### Computed substitution energy and density of states near the Fermi level for point defects in crystals that contain silicon

Listed below are 9 point defects in crystals that contain silicon with their substitution energy and density of states near the Fermi level, all calculated with r2SCAN using VASP.

| crystal | crystal structure | defect | substitution energy (eV) | DOS within 0.4 eV of the Fermi level (states/eV per atom) |
|---|---|---|---|---|
| Si4GeC3 | Amm2 | Sb-doped, cell of 32 atoms | 2.085 | 0.087 |
| Si3Ge3Sn2C2 | R3m | In-doped, cell of 30 atoms | −0.472 | 0.117 |
| Si3GeC2 | Cmc2_1 | As-doped, cell of 24 atoms | 0.266 | 0.169 |
| Rh3Si2 | P-3m1 | Co-doped, cell of 30 atoms | 1.049 | 0.232 |
| ZrTiSi4 | Amm2 | Al-doped, cell of 30 atoms | −0.065 | 0.244 |
| TiSi2 | Cmcm | Nb-doped, cell of 30 atoms | 0.370 | 0.284 |
| CoSi2 | fluorite | Ni-doped, cell of 48 atoms | 1.319 | 0.388 |
| Ta2Si | I4/mcm | As-doped, cell of 24 atoms | 0.917 | 0.550 |
| TiVSi2 | Cmmm | Mn-doped, cell of 32 atoms | 0.397 | 0.631 |

Within this table, the substitution energy cannot be read from the density of states near the Fermi level. Every defect carries no charge. The reference for exchanged atoms is the pure elements.